**Calculated values: electron affinity, ionisation energy and band gap of films that contain germanium**

The table below lists electron affinity, ionisation energy and band gap for 7 films that contain germanium, calculated with PBE in GPAW. Structures were not relaxed at this level but taken from a PBEsol relaxation.

| crystal | crystal structure | film | electron affinity (eV) | ionisation energy (eV) | band gap (eV) |
|---|---|---|---|---|---|
| GeO2(0001) | P3_121 | 9.5 Å | 4.29 | 8.049 | 3.76 |
| SiGeO4(100) | Cmmm | 12.1 Å | 5.20 | 8.015 | 2.82 |
| Si3GeSn2(100) | Imm2 | 4.1 Å, H-capped | 3.28 | 4.779 | 1.50 |
| GeSnSeS(110) | Pmc2_1 | 8.8 Å | 3.83 | 4.827 | 1.00 |
| GeSnTe2(010) | Cm | 8.6 Å | 3.77 | 4.358 | 0.59 |
| Cd3Ge5Pb2N10(11-20) | – | 8 Å, Pb at the surface | 4.06 | 4.536 | 0.48 |
| Li2CdGe2Sn(11-20) | R3m | 4.5 Å | 3.46 | 3.677 | 0.21 |

Sorting by ionisation energy roughly sorts by band gap as well, with a higher ionisation energy usually meaning a larger band gap. GeSnSeS(110) and Si3GeSn2(100) do not fit the tendency. The ionisation energy of GeSnSeS(110) is higher (4.827 eV against 4.779 eV), while its band gap is smaller (1.00 eV against 1.50 eV). For the 4 entries that contain tin, the average band gap comes to 0.82 eV, and for the remainder to 2.35 eV. Band gap ranges from 0.21 eV for Li2CdGe2Sn(11-20) to 3.76 eV for GeO2(0001).